For 20 crystals of space group Im-3m I computed the elastic constant C12, density and elastic constant C11 with PET-OMat-S. The calculations were carried out in UPET 0.3.1, and the table summarizes the results. The mean atomic mass follows from the formula and does not depend on the calculations.

| crystal | C12 (GPa) | mean atomic mass (u) | density (g/cm³) | C11 (GPa) |
|---|---|---|---|---|
| LiMg4B3N6 | 42.6 | 15.76 | 2.47 | 199 |
| HfGa4 | 44.9 | 91.48 | 6.26 | 53 |
| Cd7Pd3 | 52.4 | 110.61 | 8.42 | 79 |
| Ag4Pt | 69.5 | 125.31 | 9.09 | 64 |
| ScZn3Ag4 | 75.3 | 84.07 | 8.02 | 80 |
| Ti4Ir7Ge6 | 130.3 | 116.05 | 12.45 | 325 |
| FeAu7 | 136.6 | 179.33 | 17.01 | 125 |
| Ti4Co3Ni | 136.9 | 53.37 | 6.67 | 179 |
| Al4Co3Rh | 139.5 | 48.45 | 6.62 | 250 |
| HfAl3Co4 | 143.9 | 61.90 | 8.09 | 210 |
| Ti3Mo5 | 154.0 | 77.92 | 8.22 | 251 |
| Fe4Co3Pt | 157.6 | 74.41 | 10.04 | 170 |
| Ta3Mo5 | 158.6 | 127.82 | 12.80 | 372 |
| Fe4Co3Ni | 163.2 | 57.36 | 8.30 | 176 |
| Fe4Co3Pd | 169.1 | 63.32 | 8.59 | 170 |
| Ag5W3 | 175.4 | 136.36 | 13.36 | 127 |
| Ta5W3 | 180.7 | 182.03 | 17.42 | 298 |
| Co3NiPt4 | 232.1 | 126.98 | 15.60 | 102 |
| TaAg4W3 | 240.6 | 145.49 | 14.31 | 80 |
| NiRu7 | 334.6 | 95.77 | 11.46 | 58 |

The mean atomic mass and the elastic constant C11 show no consistent relation across these crystals. The 4 crystals that contain silver have a mean elastic constant C11 of 88 GPa, compared with 189 GPa for the remaining ones.